## Calculated density of states near the Fermi level and distance to the site's neighbours for point defects in crystals that contain sulfur

The table lists the density of states near the Fermi level and distance to the site's neighbours of 7 point defects in crystals that contain sulfur, calculated with PBE in CP2K 2026.2.

| crystal | crystal structure | defect | DOS within 0.4 eV of the Fermi level (states/eV per atom) | mean distance to neighbours (Å) |
|---|---|---|---|---|
| Hf2Te3S3 | – | 8.33% Se, sheet | 0.21 | 2.7789 |
| NbMoS4 | – | 16.7% Bi, sheet | 0.37 | 2.7098 |
| MoSnS4 | – | 16.7% Ta, sheet | 0.40 | 2.4792 |
| NbSeS | – | 25% Bi, sheet | 0.43 | 2.8266 |
| NbSF2 | P4/mmm | 25% Ta | 0.49 | 2.0042 |
| ReMoTe2S2 | Imm2 | 12.5% P | 0.49 | 2.3792 |
| FeS | – | 25% Au, sheet | 0.83 | 2.4519 |

Where the distance to the site's neighbours is larger, the density of states near the Fermi level is usually lower. NbSeS with 25% Bi and NbMoS4 with 16.7% Bi run against this tendency: NbSeS with 25% Bi has the larger distance to the site's neighbours (2.8266 Å against 2.7098 Å), yet its density of states near the Fermi level is higher, 0.43 states/eV per atom against 0.37 states/eV per atom. At 2.8266 Å, the distance to the site's neighbours of NbSeS with 25% Bi is the largest in the set, and at 2.0042 Å, that of NbSF2 with 25% Ta is the smallest. With almost equal distances to the site's neighbours of 2.4792 Å and 2.4519 Å, the crystals MoSnS4 with 16.7% Ta and FeS with 25% Au still differ in density of states near the Fermi level, at 0.40 states/eV per atom and 0.83 states/eV per atom.